# Computed volume per atom and density for crystals that contain palladium

The table below lists the volume per atom and density of 6 crystals that contain palladium, calculated with WC in SIESTA.

| crystal | structure | volume per atom (Å³) | density (g/cm³) |
|---|---|---|---|
| NiPdSi2 | P2_1/m | 13.4 | 6.85 |
| LiGa2Pd | Heusler | 14.3 | 7.31 |
| CoPd3B4 | Pm | 9.7 | 9.01 |
| PdPb3O4 | I4/mmm | 16.0 | 10.29 |
| Cu2AgPd3Sn2 | Pm | 15.7 | 10.50 |
| Au7Pd | Cmmm | 17.0 | 18.11 |

In most cases, a higher density is accompanied by a larger volume per atom. CoPd3B4 departs from this tendency: its density is higher than that of NiPdSi2 (9.01 g/cm³ against 6.85 g/cm³), yet its volume per atom is smaller (9.7 Å³ against 13.4 Å³). A conversion factor of 1.6605 relates the ratio of mean atomic mass (in u) to volume per atom (in Å³) to the density in g/cm³, since the density is precisely this ratio. The highest density in the table belongs to Au7Pd, at 18.11 g/cm³, while the lowest is that of NiPdSi2, at 6.85 g/cm³.